This table holds minimum direct gap and ionisation energy for 7 films that contain sulfur. The calculations used WC as implemented in PySCF. Geometries were taken from an earlier relaxation with PBE.

```
crystal         crystal structure                    film  minimum direct gap (eV)  ionisation energy (eV)
Ge4SnTe4S(010)                 Cm                   8.4 Å                     0.88                    4.82
GeSnTeS(010)                   Cm                   4.2 Å                     1.34                    4.83
Ge2TeS(010)                    Cm                   4.0 Å                     1.24                    4.93
BaAg2SnS4(001)               I222                  12.5 Å                     0.79                    5.04
Li2S(110)            antifluorite                  10.1 Å                     3.59                    5.49
Zn3Se2S(110)                    –  12 Å, S at the surface                     1.51                    5.62
In2S3(10-11)                 R-3c                  11.0 Å                     0.80                    6.25
```

In this set, the minimum direct gap does not follow the ionisation energy in any clear way.